Calculations with vdW-DF-C09 in SIESTA yielded the density of states near the Fermi level and volume per atom of 9 crystals of space group Amm2, which are listed below.

\begin{tabular}{lrr}
\hline
crystal & DOS within 0.2 eV of the Fermi level (states/eV per atom) & volume per atom (Å³) \\
\hline
CaHfPt2 & 0.505 & 19.379 \\
Mn3CuAu2Sn2 & 0.684 & 16.061 \\
LaHfPt2 & 0.635 & 21.041 \\
SrHfPt2 & 0.497 & 20.966 \\
In2Cu3Ag & 0.248 & 15.759 \\
In2Cu3Bi & 0.339 & 19.209 \\
WMoO5 & 0.290 & 13.187 \\
La2Mg3Cd5 & 0.697 & 25.100 \\
In2Cu3Sb & 0.336 & 18.330 \\
\hline
\end{tabular}

There is a tendency for the volume per atom to increase along with the density of states near the Fermi level: crystals with a higher density of states near the Fermi level mostly have a larger volume per atom. Not all crystals follow this pattern. The density of states near the Fermi level is higher for Mn3CuAu2Sn2 (0.684 states/eV per atom) than for SrHfPt2 (0.497 states/eV per atom), whereas the volume per atom of Mn3CuAu2Sn2 (16.061 Å³) is smaller than that of SrHfPt2 (20.966 Å³). The volume per atom ranges from 13.187 Å³ for WMoO5 to 25.100 Å³ for La2Mg3Cd5.